# Crystals that contain yttrium: calculated band gaps

The table lists the band gaps of 7 crystals that contain yttrium, calculated with LDA in VASP 6.6.1. The crystal structures were relaxed beforehand with r2SCAN. Mean atomic masses are taken from the chemical formula rather than from the calculations.

| crystal | structure | band gap (eV) | mean atomic mass (u) |
|---|---|---|---|
| YGa4N5 | C2/m | 1.499 | 43.78 |
| YScSb | P4/nmm | 0.000 | 85.21 |
| La4Y2O9 | C2/m | 3.692 | 58.50 |
| Y4Pt4Ge3Sn | P-43m | 0.000 | 122.71 |
| Y5In3O12 | P1 | 3.026 | 49.05 |
| YAl4N5 | C2/m | 1.729 | 26.69 |
| YIn4N5 | C2/m | 0.420 | 61.82 |

- As a rule, though not always, a higher mean atomic mass comes with a smaller band gap.
- La4Y2O9 and YGa4N5 run against this trend. The mean atomic mass of La4Y2O9 is higher (58.50 u versus 43.78 u), while its band gap is larger (3.692 eV versus 1.499 eV).
- Going down the group for one element, as in YAl4N5 1.729 eV, YGa4N5 1.499 eV, YIn4N5 0.420 eV, the band gap becomes smaller with each step.